The following data cover 7 crystals that contain boron. Their entropy at 298 K, band gap and mean nearest-neighbour distance were calculated with LDA, using VASP. The column of mean atomic mass follows directly from each formula rather than from the calculations.

| crystal | structure | entropy at 298 K (J/(K·mol of atoms)) | band gap (eV) | mean nearest-neighbour distance (Å) | mean atomic mass (u) |
|---|---|---|---|---|---|
| MgTiB4 | Pmmm | 10 | 0.0 | 1.949 | 19 |
| B2AsN | P-4m2 | 11 | 0.0 | 1.760 | 28 |
| MgB2 | P6/mmm | 11 | 0.0 | 1.991 | 15 |
| AlB2 | P6/mmm | 12 | 0.0 | 1.934 | 16 |
| NbB2 | P6/mmm | 13 | 0.0 | 1.990 | 38 |
| B4As3N | P-43m | 13 | 0.3 | 1.821 | 35 |
| HfB2 | P6/mmm | 14 | 0.0 | 2.023 | 67 |

Where the mean atomic mass is higher, the entropy at 298 K is generally higher too. MgTiB4 is an exception: its mean atomic mass is higher than that of MgB2 (19 u against 15 u), yet its entropy at 298 K is lower (10 J/(K·mol of atoms) against 11 J/(K·mol of atoms)).

With LDA, calculated band gaps tend to fall below the measured values.